Here we list shear modulus, Debye temperature, bulk modulus and longitudinal speed of sound for 13 elemental crystals. The calculations used LDA and were run in SIESTA.

```
crystal  structure  shear modulus (GPa)  elastic Debye temperature (K)  bulk modulus (GPa)  longitudinal speed of sound (km/s)
Mg             hcp                23.16                            420                  42                               6.266
In             hcp                 2.89                             72                  49                               2.620
Sn          I4/mmm                13.14                            150                  58                               3.173
Te            C2/m                10.66                            135                  61                               3.334
Ge           Pm-3m                25.52                            252                  78                               4.212
Tc             fcc               157.95                            509                 348                               6.920
Sn        P6_3/mmc                24.37                            210                  46                               3.696
Ge        P6_3/mmc                47.39                            348                  68                               4.985
Mg            R-3m                22.70                            415                  42                               6.230
Mg             fcc                18.46                            376                  42                               5.960
Si            Cmcm                46.22                            549                  82                               8.128
Sb             hcp                20.51                            187                  59                               3.522
Al             hcp                21.93                            373                  77                               6.174
```

Crystals with a higher longitudinal speed of sound mostly have a higher Debye temperature as well. There are exceptions. Compare Te and Sn (I4/mmm). Te has the higher longitudinal speed of sound, 3.334 km/s against 3.173 km/s. But its Debye temperature is lower, 135 K against 150 K.